Films that contain tungsten: work function, mean nearest-neighbour distance and density of states near the Fermi level

This entry records calculated work function, mean nearest-neighbour distance and density of states near the Fermi level for 11 films that contain tungsten. All values were obtained with PBEsol as implemented in VASP 6.6.1.

```
crystal,crystal structure,film,work function (eV),mean nearest-neighbour distance (Å),DOS within 0.2 eV of the Fermi level (states/eV per atom)
Hf3W(10-10),–,"11 Å, W at the surface",4.715,2.83,1.385
TaWMo(010),Fmm2,6.8 Å,4.828,2.71,0.950
WSi2(001),–,"12 Å, Si at the surface",4.516,2.54,0.477
WMoN(100),I-4m2,4.2 Å,4.156,2.08,0.863
Nb3WC4(110),–,"13 Å, W at the surface",4.835,2.15,0.385
TaNbW2O8(010),Cmm2,7.0 Å,5.038,1.94,0.490
Ir3W(0001),P6_3/mmc,6.6 Å,5.495,2.64,0.647
RhW(100),Pmma,6.6 Å,5.079,2.64,0.962
W6C5(010),C2/m,4.6 Å,4.921,2.12,0.677
NbWMo(001),–,"10 Å, Mo at the surface",3.954,2.70,1.556
WMo(001),–,"10 Å, W at the surface",4.296,2.59,0.708
```

Hf3W(10-10) shows the largest mean nearest-neighbour distance, 2.83 Å, whereas TaNbW2O8(010) shows the smallest, 1.94 Å. There is a general tendency for the density of states near the Fermi level to be higher in crystals whose mean nearest-neighbour distance is larger.

The tendency does not hold for WSi2(001) and WMoN(100). Although the mean nearest-neighbour distance of WSi2(001) is larger (2.54 Å, compared with 2.08 Å), its density of states near the Fermi level of 0.477 states/eV per atom is lower than the 0.863 states/eV per atom of WMoN(100). Another exception concerns Nb3WC4(110) and TaNbW2O8(010). Of the two, Nb3WC4(110) has the larger mean nearest-neighbour distance, 2.15 Å as opposed to 1.94 Å. Its density of states near the Fermi level, however, is lower than that of TaNbW2O8(010), at 0.385 states/eV per atom against 0.490 states/eV per atom.